For 9 films with (100) faces, the table reports the electron affinity, surface energy, minimum direct gap and ionisation energy, computed at the PBEsol level in the unnamed plane-wave code.

| crystal | crystal structure | film | electron affinity (eV) | surface energy (J/m²) | minimum direct gap (eV) | ionisation energy (eV) |
|---|---|---|---|---|---|---|
| Ba2HfSe4(100) | I4/mmm | 7.7 Å | 3.5 | 0.47 | 0.99 | 4.3 |
| HfTiO4(100) | C2/m | 12.1 Å | 3.7 | 0.95 | 3.53 | 7.2 |
| SrS3(100) | Aea2 | 16.9 Å | 3.5 | 0.32 | 0.92 | 4.4 |
| PbClF(100) | P4/nmm | 4.1 Å | 3.3 | 0.21 | 3.83 | 7.0 |
| Sr2MgB2O6(100) | C2/m | 11.8 Å | 1.0 | 0.99 | 3.46 | 4.5 |
| MgZn2Hg2Te5(100) | I-4m2 | 4.5 Å | 3.6 | 0.22 | 1.48 | 5.1 |
| MgZn2Te3(100) | Imm2 | 8.7 Å | 3.3 | 0.32 | 2.07 | 5.4 |
| Zn4BeTe2Se3(100) | Imm2 | 4.0 Å | 3.3 | 0.31 | 2.09 | 5.3 |
| Li3PS4(100) | I-42m | 5.5 Å | 3.0 | 0.48 | 2.68 | 5.7 |

The surface energy ranges from 0.21 J/m² for PbClF(100) to 0.99 J/m² for Sr2MgB2O6(100). The values of the surface energy and of the electron affinity appear unrelated across these crystals. Averaged over the 3 crystals that contain tellurium, the surface energy is 0.28 J/m², while the remaining crystals average 0.57 J/m².